**Density, bulk modulus, mean nearest-neighbour distance and formation energy of crystals of three elements**

The density, bulk modulus, mean nearest-neighbour distance and formation energy shown below were not measured but calculated, with r2SCAN in VASP 6.6.1, for 10 crystals of three elements.

<table>
<tr><th>crystal</th><th>structure</th><th>density (g/cm³)</th><th>bulk modulus (GPa)</th><th>mean nearest-neighbour distance (Å)</th><th>formation energy (eV/atom)</th></tr>
<tr><td>HfSnO4</td><td>Cmmm</td><td>8.2</td><td>220.5</td><td>2.0685</td><td>-2.8929</td></tr>
<tr><td>LuTlSe2</td><td>R-3m</td><td>7.9</td><td>44.3</td><td>2.9482</td><td>-1.5515</td></tr>
<tr><td>BaMg2Bi2</td><td>P-3m1</td><td>5.9</td><td>35.8</td><td>3.0778</td><td>-0.7982</td></tr>
<tr><td>Pb4TeSe3</td><td>Pm-3m</td><td>8.0</td><td>50.4</td><td>3.1403</td><td>-0.6060</td></tr>
<tr><td>MgSiAs2</td><td>I-42d</td><td>3.6</td><td>66.3</td><td>2.4237</td><td>-0.4249</td></tr>
<tr><td>HgCdTe2</td><td>P-4m2</td><td>6.7</td><td>40.4</td><td>2.8417</td><td>-0.3744</td></tr>
<tr><td>CaSn2Pb</td><td>P4/mmm</td><td>7.2</td><td>46.1</td><td>3.3955</td><td>-0.3647</td></tr>
<tr><td>Al4Sb3As</td><td>P-43m</td><td>4.1</td><td>59.9</td><td>2.5712</td><td>-0.3243</td></tr>
<tr><td>Al3Sb2As</td><td>Cmcm</td><td>5.1</td><td>70.9</td><td>2.7023</td><td>-0.0763</td></tr>
<tr><td>Si2GeSn</td><td>P-4m2</td><td>4.3</td><td>73.2</td><td>2.4738</td><td>0.1218</td></tr>
</table>

Reading down the column, we find that the bulk modulus is highest for HfSnO4, at 220.5 GPa, and lowest for BaMg2Bi2, at 35.8 GPa. The mean nearest-neighbour distance and the bulk modulus generally move in opposite directions here: where the mean nearest-neighbour distance is larger, the bulk modulus is usually lower.

An exception can be found in Pb4TeSe3 and HgCdTe2. With 3.1403 Å, Pb4TeSe3 has a larger mean nearest-neighbour distance than HgCdTe2 with 2.8417 Å, yet its bulk modulus (50.4 GPa) is higher than the bulk modulus of HgCdTe2 (40.4 GPa). Among the crystals listed, 3 contain tin. Their bulk modulus averages 113.3 GPa, compared with 52.6 GPa for the others.